# Crystals of space group P4/mmm: elastic constant C13 and elastic constant C12

This entry records calculated elastic constant C13 and elastic constant C12 for 13 crystals of space group P4/mmm. All values were obtained with SevenNet-l3i5 as implemented in SevenNet.

| crystal | C13 (GPa) | C12 (GPa) |
|---|---|---|
| Co2RuMo | 226.8 | 258.77 |
| NbAlRu2 | 220.8 | 233.15 |
| HfCoPt6 | 199.6 | 197.83 |
| ZrHfGe2O6 | 81.8 | 164.30 |
| Ti2CuPt | 145.6 | 154.24 |
| Fe3Pd2 | 181.7 | 125.45 |
| Sr3Fe2CoO6 | 40.6 | 112.19 |
| Ti2TaAl3 | 103.0 | 105.27 |
| BaCaHf2O6 | 77.7 | 83.61 |
| Cd2TeS | 41.7 | 46.57 |
| La6ZnAlC2 | 42.2 | 41.38 |
| Ag2ClF | 42.6 | 40.12 |
| K2ReCl2F4 | 8.7 | 27.01 |

There is a general tendency for the elastic constant C13 to be higher in crystals whose elastic constant C12 is higher. The tendency does not hold for Sr3Fe2CoO6 and Ag2ClF. Although the elastic constant C12 of Sr3Fe2CoO6 is higher (112.19 GPa, compared with 40.12 GPa), its elastic constant C13 of 40.6 GPa is lower than the 42.6 GPa of Ag2ClF. Another exception concerns ZrHfGe2O6 and Fe3Pd2. Of the two, ZrHfGe2O6 has the higher elastic constant C12, 164.30 GPa as opposed to 125.45 GPa. Its elastic constant C13, however, is lower than that of Fe3Pd2, at 81.8 GPa against 181.7 GPa. Co2RuMo shows the highest elastic constant C13, 226.8 GPa, whereas K2ReCl2F4 shows the lowest, 8.7 GPa. These results do not indicate whether every crystal listed can be prepared, and some are purely hypothetical.